## Maximum zone-centre phonon frequency without LO shift, effective hole mass, elastic constant C11 and formation energy for a set of crystals of space group R-3m

Calculations with PBEsol, carried out in the unnamed code, provide the maximum zone-centre phonon frequency without LO shift, effective hole mass, elastic constant C11 and formation energy of the 10 crystals of space group R-3m listed in the table below.

```
crystal     max. phonon at Γ, no LO shift (cm⁻¹)  hole mass (mₑ)  C11 (GPa)  formation energy (eV/atom)
Cs2Pb2O3                                  614.93           0.284       60.6                      -1.246
BaHgS2                                    370.67           0.793       30.1                      -1.148
BaHgSe2                                   254.91           0.708       24.0                      -1.048
Sc2AlIn2N5                                661.25           0.638      387.8                      -0.949
Ca6As3P                                   265.93           0.629       59.8                      -0.901
KInSe2                                    188.82           0.532       71.6                      -0.850
Ca3MgC4N8                                2075.96           0.881      110.7                      -0.847
CuBiO2                                    621.96           1.266      134.9                      -0.837
Zr3Ge3N8                                  825.44           0.670      318.2                      -0.673
AgAu3O2                                   559.42           0.294      100.2                       0.037
```

In most cases, a higher elastic constant C11 is accompanied by a higher maximum zone-centre phonon frequency without LO shift. KInSe2 departs from this tendency: its elastic constant C11 is higher than that of BaHgS2 (71.6 GPa against 30.1 GPa), yet its maximum zone-centre phonon frequency without LO shift is lower (188.82 cm⁻¹ against 370.67 cm⁻¹). A further exception is found for Sc2AlIn2N5 and Ca3MgC4N8. Although Sc2AlIn2N5 has the higher elastic constant C11 (387.8 GPa against 110.7 GPa), its maximum zone-centre phonon frequency without LO shift of 661.25 cm⁻¹ is lower than that of Ca3MgC4N8, which is 2075.96 cm⁻¹. Of the crystals in the table, Sc2AlIn2N5 has the highest elastic constant C11 (387.8 GPa) and BaHgSe2 the lowest (24.0 GPa). Averaged over the 3 crystals that contain nitrogen, the elastic constant C11 is 272.2 GPa. For the others, the mean is 68.7 GPa.